Calculated values, PBE in CP2K: surface energy relative to the bulk and H2, band gap, electron affinity and ionisation energy for 6 films with (001) faces that contain silicon, one row per crystal.

| crystal | crystal structure | film | surface energy against bulk and H2 (J/m²) | band gap (eV) | electron affinity (eV) | ionisation energy (eV) |
|---|---|---|---|---|---|---|
| SiGe7(001) | C2/m | 8.0 Å, H-capped | 0.352 | 1.010 | 3.09 | 4.097 |
| SiGe2Sn(001) | C2/m | 14.2 Å, H-capped | 0.521 | 0.444 | 4.10 | 4.546 |
| SiGeSn(001) | C2/m | 10.6 Å, H-capped | 0.567 | 0.742 | 3.96 | 4.704 |
| SiGeSn2(001) | C2/m | 7.5 Å, H-capped | 0.738 | 0.819 | 4.11 | 4.930 |
| Si(001) | diamond | 15.0 Å, H-capped | 0.448 | 1.159 | 3.78 | 4.941 |
| Si3Ge(001) | C2/m | 6.7 Å, H-capped | 0.433 | 1.710 | 3.28 | 4.989 |

I get the lowest surface energy relative to the bulk and H2 for SiGe7(001) (0.352 J/m²) and the highest surface energy relative to the bulk and H2 for SiGeSn2(001) (0.738 J/m²). The electron affinity and the surface energy relative to the bulk and H2 tend to rise together in this table, although a few rows break the pattern. I note SiGe2Sn(001) as an exception. Against SiGeSn(001), it has the larger electron affinity (4.10 eV against 3.96 eV), while its surface energy relative to the bulk and H2 is lower (0.521 J/m² against 0.567 J/m²).